This table covers 9 crystals of space group I4mm. Their minimum optical phonon frequency and birefringence were calculated in VASP at the PBE level. No calculation is needed for the mean atomic mass, which the formula fixes.

| crystal | min. optical phonon at Γ (cm⁻¹) | birefringence, extraordinary less ordinary index | mean atomic mass (u) |
|---|---|---|---|
| SrCaTi2O6 | -118.5 | -0.1522 | 31.9 |
| ScBiSO2 | -47.5 | -0.2932 | 63.6 |
| RbKHgO2 | 62.8 | 0.2311 | 71.4 |
| SrTi2PbO6 | 74.9 | -0.1491 | 48.7 |
| MgTi2PbO6 | -52.1 | -0.0381 | 42.3 |
| ZrTiGe2O6 | -175.0 | -0.0456 | 38.0 |
| BaTi2PbO6 | 84.6 | -0.1316 | 53.6 |
| SrMgTi2O6 | -67.8 | -0.1243 | 30.4 |
| CaTi2PbO6 | -51.4 | -0.1135 | 43.9 |

Within this set, minimum optical phonon frequency and birefringence appear unrelated.

Any negative frequency in this table is an imaginary one, and it shows that the crystal is not stable in this form. Some of these crystals exist only on paper, and calculations like these cannot tell which ones can be made.